Given: the volume per atom and density of 8 crystals of space group P-4m2 that contain arsenic, as calculated with PET-OMat-S+D3(BJ) in UPET 0.3.1. Only the mean atomic mass is taken from the formula. The calculations do not supply it.

```json
[
  {"crystal": "Al2AsP", "mean atomic mass (u)": 40, "volume per atom (Å³)": 21.46, "density (g/cm³)": 3.1},
  {"crystal": "Al2SbAs", "mean atomic mass (u)": 63, "volume per atom (Å³)": 25.85, "density (g/cm³)": 4.0},
  {"crystal": "AlBAs2", "mean atomic mass (u)": 47, "volume per atom (Å³)": 18.03, "density (g/cm³)": 4.3},
  {"crystal": "Ga2AsP", "mean atomic mass (u)": 61, "volume per atom (Å³)": 21.51, "density (g/cm³)": 4.7},
  {"crystal": "In2AsP", "mean atomic mass (u)": 84, "volume per atom (Å³)": 27.05, "density (g/cm³)": 5.2},
  {"crystal": "GaInAs2", "mean atomic mass (u)": 84, "volume per atom (Å³)": 25.70, "density (g/cm³)": 5.4},
  {"crystal": "In2SbAs", "mean atomic mass (u)": 107, "volume per atom (Å³)": 31.76, "density (g/cm³)": 5.6},
  {"crystal": "Ga2AsN", "mean atomic mass (u)": 57, "volume per atom (Å³)": 16.61, "density (g/cm³)": 5.7}
]
```

The volume per atom ranges from 16.61 Å³ for Ga2AsN to 31.76 Å³ for In2SbAs. As a tendency, the mean atomic mass is higher where the volume per atom is larger. Al2AsP breaks this tendency: its volume per atom is larger than that of Ga2AsN (21.46 Å³ against 16.61 Å³), yet its mean atomic mass is lower (40 u against 57 u).